### Calculated effective electron mass and band gap of sheets that contain sulfur

This table collects the calculated effective electron mass and band gap of 7 sheets that contain sulfur. All values come from LDA calculations carried out in GPAW. The structures used had previously been relaxed with r2SCAN+D3(BJ).

```
crystal	form	electron mass (mₑ)	band gap (eV)
HfS2	2 layers	0.43	1.08
W2MoSeS5	single layer	0.39	1.69
WSeS	single layer	0.35	1.73
GaInS2	2 layers	0.20	1.27
InS	3 layers	0.20	1.04
Ga4TeSeS2	2 layers	0.17	0.92
In4TeSeS2	2 layers	0.17	0.96
```

On the whole, a larger effective electron mass goes with a larger band gap. The tendency does not hold for HfS2 and WSeS. Here the crystal with the larger effective electron mass, HfS2 (0.43 mₑ against 0.35 mₑ), has the smaller band gap (1.08 eV against 1.73 eV). Of the crystals listed, WSeS has the largest band gap (1.73 eV) and Ga4TeSeS2 the smallest band gap (0.92 eV).